Crystals of space group R3m that contain sulfur: effective hole mass, elastic constant C13, maximum zone-centre phonon frequency without LO shift and elastic constant C33

For 8 crystals of space group R3m that contain sulfur, the effective hole mass, elastic constant C13, maximum zone-centre phonon frequency without LO shift and elastic constant C33 were calculated with LDA, using SIESTA. The results are gathered in the table below.

| crystal | hole mass (mₑ) | C13 (GPa) | max. phonon at Γ, no LO shift (cm⁻¹) | C33 (GPa) |
|---|---|---|---|---|
| MoS2 | 0.658 | 19.30 | 470 | 59.61 |
| Al2SeS | 0.446 | 12.85 | 487 | 40.48 |
| Zn2HgS3 | 0.330 | 52.18 | 349 | 137.26 |
| Al4TeSe2S | 0.302 | 13.64 | 466 | 38.10 |
| MgPbSeS | 0.265 | 48.99 | 241 | 108.51 |
| MgHgS2 | 0.262 | 47.92 | 350 | 88.91 |
| Ga4TeSe2S | 0.207 | 15.56 | 322 | 38.78 |
| Cd5Se4S | 0.167 | 46.45 | 293 | 93.44 |

If we compare the maximum zone-centre phonon frequency without LO shift with the effective hole mass, we see a general tendency for a higher maximum zone-centre phonon frequency without LO shift to come with a larger effective hole mass. Ga4TeSe2S and MgPbSeS are one example that goes against this tendency. Ga4TeSe2S has the higher maximum zone-centre phonon frequency without LO shift (322 cm⁻¹ against 241 cm⁻¹), but its effective hole mass is smaller: 0.207 mₑ against 0.265 mₑ.